The mean nearest-neighbour distance, density and net spin moment per atom in this table rest on calculations with PBEsol in the unnamed code and cover 9 crystals of space group P3m1 that contain copper. Unlike the other columns, the mean atomic mass follows directly from the formula, not from the calculations.

| crystal | mean nearest-neighbour distance (Å) | density (g/cm³) | net moment per atom (μB) | mean atomic mass (u) |
|---|---|---|---|---|
| Mg3Zn2CuO6 | 1.96 | 4.3 | 0.0 | 30.3 |
| Co2CuW | 2.48 | 12.4 | 0.6 | 91.3 |
| Co9Cu5 | 2.43 | 9.4 | 1.0 | 60.6 |
| CoCuAg | 2.53 | 9.8 | 0.5 | 76.8 |
| CoNi3Cu8Ag4 | 2.52 | 9.7 | 0.2 | 73.4 |
| Co4Cu3 | 2.43 | 9.4 | 0.9 | 60.9 |
| FeCu2Se2S | 2.29 | 5.9 | 0.3 | 62.2 |
| MgZnCuO3 | 1.95 | 4.8 | 0.1 | 33.5 |
| ZnCd2CuO4 | 2.03 | 6.4 | 0.1 | 52.2 |

The table shows a tendency for the density to be higher when the mean nearest-neighbour distance is larger. Against the trend, the density of Mg3Zn2CuO6 is lower than that of MgZnCuO3, 4.3 g/cm³ against 4.8 g/cm³, although its mean nearest-neighbour distance is larger, 1.96 Å against 1.95 Å.